### Crystals of four elements: mean nearest-neighbour distance and density

This table collects calculated mean nearest-neighbour distance and density for 18 crystals of four elements, obtained with PET-OMAD-S in UPET 0.3.1. The column for mean atomic mass follows from the formula of each crystal and does not depend on the calculations.

| crystal | mean nearest-neighbour distance (Å) | density (g/cm³) | mean atomic mass (u) |
|---|---|---|---|
| TaPt6SiGe (P-6) | 2.525 | 17.49 | 161 |
| HfWMoC3 (P3m1) | 2.194 | 12.63 | 82 |
| Pd2PtSnTe4 (Pm) | 2.658 | 9.16 | 130 |
| ZrNbRu2Si2 (Pm) | 2.526 | 8.16 | 74 |
| ScCuW2O8 (C2/c) | 1.893 | 7.43 | 50 |
| GaInTl2Se4 (I-42m) | 2.684 | 7.18 | 114 |
| BaSr2Sn3O9 (P4/mmm) | 2.203 | 6.62 | 54 |
| Sc2GaInN4 (Pmmm) | 2.183 | 6.15 | 41 |
| Ta2NbPO10 (Pm) | 1.780 | 5.94 | 46 |
| Ba2SrTi3O9 (P4mm) | 2.076 | 5.80 | 43 |
| Sr6SnPbO2 (Fm-3m) | 2.763 | 5.52 | 88 |
| ZnCu2SiSe4 (I-4) | 2.348 | 5.37 | 67 |
| AlGa3As2N2 (Cmm2) | 2.102 | 5.29 | 52 |
| GeSnCS (R3m) | 2.189 | 5.17 | 59 |
| Li2NbSbO6 (R3) | 1.964 | 5.15 | 32 |
| MgZn2CdO4 (Amm2) | 1.986 | 5.13 | 41 |
| In2CuAgS4 (I-4) | 2.361 | 4.93 | 66 |
| AlIn3AsP3 (Cm) | 2.448 | 4.54 | 67 |

The mean nearest-neighbour distance and the mean atomic mass tend to rise together: a larger mean nearest-neighbour distance usually goes with a higher mean atomic mass. Sc2GaInN4 and ScCuW2O8 break the pattern. The mean nearest-neighbour distance is 2.183 Å for Sc2GaInN4 and 1.893 Å for ScCuW2O8, yet the mean atomic mass of Sc2GaInN4, 41 u, is lower than the 50 u of ScCuW2O8. Although TaPt6SiGe and ZrNbRu2Si2 are close in mean nearest-neighbour distance (2.525 Å against 2.526 Å), their mean atomic masses are clearly apart: 161 u for TaPt6SiGe and 74 u for ZrNbRu2Si2. Calculations of this kind cannot tell whether every crystal in this list can actually be made. Some are known only on paper.